Each row is one of 18 crystals of two elements. The columns hold the mean nearest-neighbour distance, c-axis Drude plasma energy and phonon-limited resistivity at 300 K. We calculated them in the unnamed code with PBEsol.

\begin{tabular}{lrrr}
\hline
crystal & mean nearest-neighbour distance (Å) & c-axis Drude plasma energy (eV) & resistivity from phonons at 300 K (μΩ cm) \\
\hline
VN (P-62m) & 1.91 & 2.8 & 19 \\
AlRu (WC type) & 2.55 & 10.2 & 6 \\
Cu3Pt (I4/mmm) & 2.58 & 6.8 & 3 \\
ZrS (P4/nmm) & 2.59 & 3.4 & 40 \\
IrRu3 (P-6m2) & 2.63 & 7.2 & 7 \\
CuPt2 (I4/mmm) & 2.63 & 5.4 & 10 \\
TaV (P4/mmm) & 2.68 & 5.9 & 28 \\
PtIr3 (P-6m2) & 2.70 & 7.6 & 16 \\
PtRh (P4/mmm) & 2.72 & 9.5 & 6 \\
Pt3Ir (P4/mmm) & 2.72 & 6.7 & 11 \\
Nb2W3 (R-3m) & 2.74 & 6.9 & 5 \\
PdPt (P4/mmm) & 2.75 & 7.6 & 8 \\
GaAg3 (P-3m1) & 2.80 & 7.9 & 6 \\
Al5Ag (P4/mmm) & 2.82 & 7.6 & 5 \\
ZrAu (P4/nmm) & 2.85 & 4.1 & 14 \\
Ag3Sb (P-3m1) & 2.87 & 7.2 & 10 \\
In2Ag (P4/mmm) & 2.88 & 6.8 & 10 \\
YTe (WC type) & 3.07 & 3.4 & 56 \\
\hline
\end{tabular}

The highest c-axis Drude plasma energy belongs to AlRu (10.2 eV). The lowest c-axis Drude plasma energy belongs to VN (2.8 eV). In most cases a higher c-axis Drude plasma energy goes with a lower phonon-limited resistivity at 300 K. Compare PtIr3 with Cu3Pt. The c-axis Drude plasma energy is 7.6 eV for PtIr3 and 6.8 eV for Cu3Pt. By the tendency, you would expect the opposite of what we find: the phonon-limited resistivity at 300 K of PtIr3 is higher, 16 μΩ cm against 3 μΩ cm.